## Calculated outward shift of the neighbours, maximum shift of a host atom and defect formation energy of point defects in crystals that contain antimony

Here we compare 11 point defects in crystals that contain antimony. For each, the table gives the outward shift of the neighbours, maximum shift of a host atom and defect formation energy. These were calculated with MACE-MPA-0, using MACE.

```
crystal	crystal structure	defect	mean outward shift of neighbours (Å)	max. shift of a host atom (Å)	defect formation energy (eV)
Al4SbAsP2	Cm	P vacancy (site 2 of 2), cell of 31 atoms	-0.4	1.423	3.386
Al2GaSb3	P3m1	Ga vacancy (site 2 of 2), cell of 35 atoms	-0.3	0.272	1.617
Al4InSb5	R3m	Al vacancy (site 1 of 4), cell of 29 atoms	-0.2	0.256	1.606
InPt6Sb	P4/mmm	Sb vacancy, cell of 31 atoms	-0.1	0.080	1.583
Al2In4Sb5P	P3m1	Al vacancy (next to 3 P and 1 Sb), cell of 35 atoms	-0.4	2.277	1.466
CsSb2S4	P-1	S vacancy (site 4 of 4), cell of 27 atoms	0.0	0.174	1.305
GeSb2Te3S	–	Sb-on-S antisite, sheet, cell of 28 atoms	0.1	0.321	0.922
Li2Zn2GaSb	Pm	Sb-on-Zn antisite (site 5 of 6), cell of 36 atoms	0.2	0.375	0.692
SnBiSbTe4	–	Bi-on-Sn antisite, sheet, cell of 28 atoms	0.0	0.078	0.127
InBiSbAs	R3m	Bi-on-As antisite, cell of 28 atoms	0.2	0.303	0.030
InAlSb2	R3m	Al-on-In antisite, cell of 28 atoms	-0.1	0.136	-0.129
```

The 5 crystals that contain aluminium have a mean outward shift of the neighbours of -0.3 Å. The others have a mean of 0.1 Å. Crystals with a higher defect formation energy mostly have a smaller outward shift of the neighbours. This is a tendency, not a strict rule. One exception is the Sb-on-S antisite in GeSb2Te3S against the Al-on-In antisite in InAlSb2. The Sb-on-S antisite in GeSb2Te3S has the higher defect formation energy (0.922 eV against -0.129 eV). Yet its outward shift of the neighbours is larger: 0.1 Å against -0.1 Å. The defects are neutral. Their energies are for atoms exchanged with the pure elements.